Computed band gap and electron affinity for films with (11-20) faces

The following table gives calculated band gap and electron affinity for 10 films with (11-20) faces. The calculations used PBE and were carried out in Quantum ESPRESSO.

| crystal | crystal structure | film | band gap (eV) | electron affinity (eV) |
|---|---|---|---|---|
| BN(11-20) | wurtzite | 7.7 Å | 4.0 | 2.6 |
| SrZn2Sb2(11-20) | P-3m1 | 6.8 Å | 0.6 | 3.2 |
| GaIn4Sb3As2(11-20) | R3m | 4.5 Å | 1.2 | 3.7 |
| In2BiSb(11-20) | R3m | 7.2 Å | 0.2 | 4.1 |
| SiGeSn2(11-20) | R3m | 4.3 Å, H-capped | 1.6 | 3.3 |
| WO3(11-20) | P6/mmm | 8.7 Å | 0.7 | 6.2 |
| TeO3(11-20) | R-3c | 10.1 Å | 0.3 | 8.3 |
| CuAgBr2(11-20) | P3m1 | 4.2 Å | 1.4 | 3.6 |
| Si3Sn(11-20) | P3m1 | 8.1 Å, H-capped | 1.5 | 3.3 |
| SiGe(11-20) | R-3m | 4.0 Å, H-capped | 2.1 | 3.0 |

The table shows an inverse tendency between band gap and electron affinity. A larger band gap mostly comes with a smaller electron affinity. A counterexample: CuAgBr2(11-20) (band gap 1.4 eV, electron affinity 3.6 eV) and SrZn2Sb2(11-20) (band gap 0.6 eV, electron affinity 3.2 eV). The band gap of CuAgBr2(11-20) is larger, yet its electron affinity is larger. Of the crystals listed, TeO3(11-20) has the largest electron affinity (8.3 eV) and BN(11-20) has the smallest electron affinity (2.6 eV).